This brief records the maximum shift of a host atom and maximum gap near the Fermi level calculated for 6 point defects in crystals that contain lithium. All values came from PBEsol calculations run in SIESTA 5.4.2.

| crystal | crystal structure | defect | max. shift of a host atom (Å) | max. gap near the Fermi level (eV) |
|---|---|---|---|---|
| LiAlW2O8 | P2 | W interstitial, cell of 25 atoms | 2.71 | 1.41 |
| LiO | P-62m | Li vacancy (site 1 of 2), cell of 35 atoms | 0.17 | 1.92 |
| Li5BrCl4 | Immm | Li vacancy (site 3 of 3), cell of 29 atoms | 0.11 | 5.91 |
| Li2O | R-3m | Li vacancy, +1.6% biaxial strain in the (111) plane, cell of 23 atoms | 0.21 | 4.98 |
| Li5PCl2 | P2/m | Li vacancy (site 3 of 5), cell of 31 atoms | 1.24 | 1.74 |
| Li4AgF5 | C2/m | Li vacancy (5-fold site), cell of 29 atoms | 0.24 | 3.07 |

The maximum gap near the Fermi level mostly fell as the maximum shift of a host atom rose across the table. The Li vacancy in Li2O (maximum shift of a host atom 0.21 Å, maximum gap near the Fermi level 4.98 eV) and the Li vacancy in LiO (maximum shift of a host atom 0.17 Å, maximum gap near the Fermi level 1.92 eV) did not fit: the crystal with the larger maximum shift of a host atom had the larger maximum gap near the Fermi level. Of all entries, the Li vacancy in Li5BrCl4 gave the largest maximum gap near the Fermi level (5.91 eV) and the W interstitial in LiAlW2O8 the smallest (1.41 eV).